### A comparison of mean nearest-neighbour distance and density among crystals that contain iron

Here we give the mean nearest-neighbour distance and density for 19 crystals that contain iron. These are calculated values, obtained with SevenNet-0 in SevenNet 0.13.0. The mean atomic mass depends only on the formula, so it is not a result of the calculations.

```
crystal             mean atomic mass (u)  mean nearest-neighbour distance (Å)  density (g/cm³)
FeF3 (R-3c)                        28.21                               1.9557            3.320
YFeO3 (R3c)                        38.55                               2.0489            5.280
ZrFe2PbO6 (R3)                     50.61                               2.0624            6.721
Cs2NaFeF6 (Fm-3m)                  45.86                               2.2622            4.363
MnCr4FeS8 (F-43m)                  41.09                               2.3517            3.812
Fe2NiCu2 (Immm)                    59.50                               2.4574            8.631
Fe6Co2Ni3Pt (Pm)                   68.67                               2.4832            9.693
Fe2Co2Ni (R3m)                     57.65                               2.4856            8.524
LaFeGe3 (I4mm)                     82.53                               2.4960            7.165
YFeNi4 (P-6m2)                     63.25                               2.4992            7.567
MnFe2Ni9 (P-3m1)                   57.91                               2.4994            8.645
FeNi (Fd-3m)                       57.27                               2.5188            8.416
Fe3NiPdPt (Amm2)                   87.95                               2.5335           11.150
Fe2TeSe (P-6m2)                    79.57                               2.5570            7.611
Fe2NiPt (P4/mmm)                   91.37                               2.5609           12.047
Fe5Ni2Pt3 (P4/mmm)                 98.19                               2.5861           12.670
FeCu2SiTe4 (Fmm2)                  90.18                               2.5924            5.573
HfVFe2 (Heusler)                   85.28                               2.6166           10.268
FeCoPt2 (Pmmm)                    126.23                               2.6485           15.509
```

FeCoPt2 has the largest mean nearest-neighbour distance in the set, at 2.6485 Å, while the smallest mean nearest-neighbour distance belongs to FeF3, at 1.9557 Å. In this set, a higher mean atomic mass generally comes with a larger mean nearest-neighbour distance, although the relation is not strict. Fe6Co2Ni3Pt goes against the trend when set beside FeNi. Its mean atomic mass is higher, 68.67 u against 57.27 u, while its mean nearest-neighbour distance is smaller, 2.4832 Å against 2.5188 Å.